## Data memo: maximum zone-centre phonon frequency without LO shift and bulk modulus of crystals that contain nickel

This table collects maximum zone-centre phonon frequency without LO shift and bulk modulus for 15 crystals that contain nickel, all obtained from EAM calculations in LAMMPS.

```
crystal,structure,"max. phonon at Γ, no LO shift (cm⁻¹)",bulk modulus (GPa)
NiPt3,Cu3Au type,200.24,265.3
CoNi2Pt3,P2/m,245.23,220.3
Fe7Ni,C2/m,373.51,189.3
Co3Ni3Pd,R3,272.85,170.9
Co2NiPd,P2_1/m,285.95,170.8
Ni3Cu,Cu3Au type,310.41,168.2
Fe2CoNi5,P4/mmm,311.26,159.9
FeCoNiPd,Pmm2,290.95,159.5
CoNi2Pd,C2/m,284.17,158.7
CoNiCu,P3m1,271.28,154.6
Fe3Co3Ni2,Pmmm,307.40,151.3
FeNiAu2,P4/mmm,203.83,148.0
Co3NiCu4,P4/mmm,301.60,146.7
Fe5Co2Ni3,P2/m,297.14,140.5
NiCu3,Cu3Au type,288.91,132.6
```

NiPt3 has the highest bulk modulus in the table, 265.3 GPa, and NiCu3 the lowest, 132.6 GPa. The data give no clear link between the bulk modulus and the maximum zone-centre phonon frequency without LO shift. FeNiAu2 and Co3NiCu4 have nearly the same bulk modulus (148.0 GPa and 146.7 GPa) but clearly different maximum zone-centre phonon frequencies without LO shift (203.83 cm⁻¹ and 301.60 cm⁻¹).